# Crystals that contain selenium: effective hole mass, band gap and effective electron mass

We calculate the effective hole mass, band gap and effective electron mass of 7 crystals that contain selenium with PBEsol+D3, running SIESTA, and collect the results in this table. A prior relaxation with r2SCAN provides the crystal structures for these calculations. The formula alone fixes the mean atomic mass, so this column is not a calculated result.

| crystal | structure | hole mass (mₑ) | band gap (eV) | mean atomic mass (u) | electron mass (mₑ) |
|---|---|---|---|---|---|
| Zn2SeS | P3m1 | 0.335 | 1.7 | 60.45 | 0.14 |
| Zn2SeS | R3m | 0.293 | 1.6 | 60.45 | 0.13 |
| AlGaAg2Se4 | I-4 | 0.278 | 0.9 | 78.54 | 0.10 |
| Cd5Te4Se | I-4m2 | 0.144 | 0.6 | 115.14 | 0.05 |
| Zn3CdHgSe5 | Imm2 | 0.148 | 0.6 | 90.40 | 0.06 |
| Zn3Hg2SeS4 | R3m | 0.220 | 0.4 | 80.45 | 0.08 |
| Cd6TeSe3S2 | Pm | 0.194 | 0.4 | 91.92 | 0.06 |

Averaged over the 3 crystals that contain cadmium, the band gap comes to 0.5 eV. The other crystals give a mean of 1.1 eV. The mean atomic mass and the band gap tend to move in opposite directions: a higher mean atomic mass usually comes with a smaller band gap. Cd5Te4Se and Zn3Hg2SeS4 run against this tendency: Cd5Te4Se has the higher mean atomic mass (115.14 u against 80.45 u), yet its band gap is larger (0.6 eV against 0.4 eV).